Using GPAW with PBEsol, the electron affinity, surface energy, minimum direct gap and ionisation energy of 14 films with (11-20) faces that contain tellurium were calculated, and they are listed in the following table.

```
crystal            crystal structure    film  electron affinity (eV)  surface energy (J/m²)  minimum direct gap (eV)  ionisation energy (eV)
ZnCdHgTe3(11-20)                P3m1   4.5 Å                     3.4                    0.2                     1.83                     5.3
MgCdTe2(11-20)                  P3m1  11.4 Å                     3.7                    0.3                     1.92                     5.6
InBiTe2(11-20)                  R-3m   4.5 Å                     4.0                    0.3                     0.48                     4.3
ZnCdTe2(11-20)                   R3m   8.9 Å                     3.7                    0.3                     1.60                     5.3
AlCuTe2(11-20)                  R-3m   4.0 Å                     3.5                    0.2                     1.85                     5.2
HgCdTe2(11-20)                   R3m   6.9 Å                     4.0                    0.2                     1.07                     5.1
Zn2HgTe2Se(11-20)               P3m1   4.3 Å                     3.5                    0.2                     1.92                     5.4
Cd2SnTeSe2(11-20)               P3m1   8.4 Å                     4.1                    0.4                     0.35                     4.4
Zn2TeSe(11-20)                  P3m1   4.1 Å                     3.1                    0.3                     2.74                     5.8
InAuTe2(11-20)                   R3m   4.5 Å                     4.0                    0.2                     1.39                     5.3
ZnCdTeSe(11-20)                 P3m1   8.5 Å                     3.9                    0.2                     1.57                     5.5
AlInTeC(11-20)                   R3m   3.6 Å                     4.1                    0.5                     1.12                     5.1
Zn2CdTe2Se(11-20)               P3m1   6.4 Å                     3.7                    0.3                     1.70                     5.4
Ge2TeS(11-20)                    R3m   6.0 Å                     4.2                    0.4                     0.62                     4.8
```

As a tendency, the ionisation energy increases with the minimum direct gap, so crystals with a larger minimum direct gap mostly show a higher ionisation energy. Compared with ZnCdTeSe(11-20), AlCuTe2(11-20) has a larger minimum direct gap (1.85 eV against 1.57 eV) but a lower ionisation energy (5.2 eV against 5.5 eV), which runs against the trend.